Calculated mean nearest-neighbour distance and density of states at the Fermi level for films that contain cobalt

Logged here are 8 films that contain cobalt with their mean nearest-neighbour distance and density of states at the Fermi level, computed at the PBEsol level using VASP 6.6.1.

```
crystal        crystal structure                     film  mean nearest-neighbour distance (Å)  DOS at the Fermi level (states/eV per atom)
Co2NiSi6(100)             I4/mmm                    3.8 Å                               2.2771                                         0.47
Co3Pt2(111)                    –  10 Å, Pt at the surface                               2.4354                                         0.88
CoPdSi2(001)                P2_1                    4.6 Å                               2.3258                                         0.37
Co3Pd2(111)                    –  10 Å, Pd at the surface                               2.4367                                         1.03
Co3Se4(001)                 C2/m                    5.3 Å                               2.1833                                         0.82
Fe2Co3(111)                    –  10 Å, Fe at the surface                               2.4444                                         1.53
CoNiB2(100)               Pmn2_1                    7.4 Å                               1.9199                                         0.69
Co2Ru(0001)            CdI2 type                   18.3 Å                               2.4706                                         1.38
```

- Where the density of states at the Fermi level is higher, the mean nearest-neighbour distance is mostly larger as well, though not in every case.
- Compare Co3Se4(001) and CoPdSi2(001). Although Co3Se4(001) has the higher density of states at the Fermi level (0.82 states/eV per atom, with 0.37 states/eV per atom for CoPdSi2(001)), its mean nearest-neighbour distance is smaller, at 2.1833 Å against 2.3258 Å.
- For density of states at the Fermi level, the extremes are Fe2Co3(111) at 1.53 states/eV per atom and CoPdSi2(001) at 0.37 states/eV per atom, the former being the highest and the latter the lowest in the set.